# Computed maximum atomic spin moments for crystals of four elements

Using the unnamed code at the r2SCAN level, I obtained the maximum atomic spin moments of 10 crystals of four elements, as listed below. All structures were first relaxed with PBEsol, and I used them as they were. I did not calculate the mean atomic mass. It is fixed by the chemical formula alone. Calculations of this kind do not show whether all of these crystals can be made, and some exist only on paper.

| crystal | structure | max. spin moment of an atom (μB) | mean atomic mass (u) |
|---|---|---|---|
| Ba2VBiO6 | Pm | 0.4 | 63.06 |
| ZrVCN | P3m1 | 0.6 | 42.05 |
| Al6CoNiRu4 | Cmmm | 0.8 | 56.98 |
| Sr2HfRuO6 | I4/m | 1.1 | 55.08 |
| Nb2VWO8 | Cmm2 | 1.5 | 45.72 |
| Mn3Co2PtGe6 | Cmmm | 2.4 | 76.13 |
| La2TiCoO6 | Fm-3m | 2.5 | 48.06 |
| Mn2CoNiP2 | P2_1/m | 2.9 | 48.24 |
| Sr2FeClO3 | P4/nmm | 3.6 | 44.93 |
| Sr2Mn2ZnSb3 | I4mm | 3.7 | 89.47 |

I looked for a connection between the mean atomic mass and the maximum atomic spin moment but see none that is clear. Although Nb2VWO8 and Sr2FeClO3 have nearly equal mean atomic masses, 45.72 u and 44.93 u, their maximum atomic spin moments of 1.5 μB and 3.6 μB are clearly different.